Volume per atom and formation energy of crystals of space group I-4m2 that contain boron

UPET 0.3.1 calculations with PET-OMat-S provided the volume per atom and formation energy of the 10 crystals of space group I-4m2 that contain boron in the table. The calculations do not indicate which of these crystals can actually be made, and certain of them have been described only in theory.

\begin{tabular}{lrr}
\hline
crystal & volume per atom (Å³) & formation energy (eV/atom) \\
\hline
In2BAsP2 & 21.538 & 0.086 \\
GaB2SbAs2 & 18.559 & 0.147 \\
Al2BAsP2 & 18.349 & -0.254 \\
YCoAgB2 & 12.787 & -0.076 \\
ErCoAgB2 & 12.581 & -0.094 \\
GaB2PN2 & 9.740 & -0.318 \\
CoPtB2 & 9.414 & -0.071 \\
VCoB2 & 8.467 & -0.591 \\
Al2InB5N8 & 8.288 & -0.631 \\
FeNiB2 & 7.975 & -0.307 \\
\hline
\end{tabular}

The volume per atom is largest for In2BAsP2, at 21.538 Å³, and smallest for FeNiB2, at 7.975 Å³. The table shows a tendency for the volume per atom to rise with the formation energy. CoPtB2 departs from this tendency: its formation energy is higher than that of Al2BAsP2 (-0.071 eV/atom against -0.254 eV/atom), yet its volume per atom is smaller (9.414 Å³ against 18.349 Å³). The 3 crystals in the table that contain arsenic differ in mean volume per atom from the others: 19.482 Å³ compared with 9.893 Å³.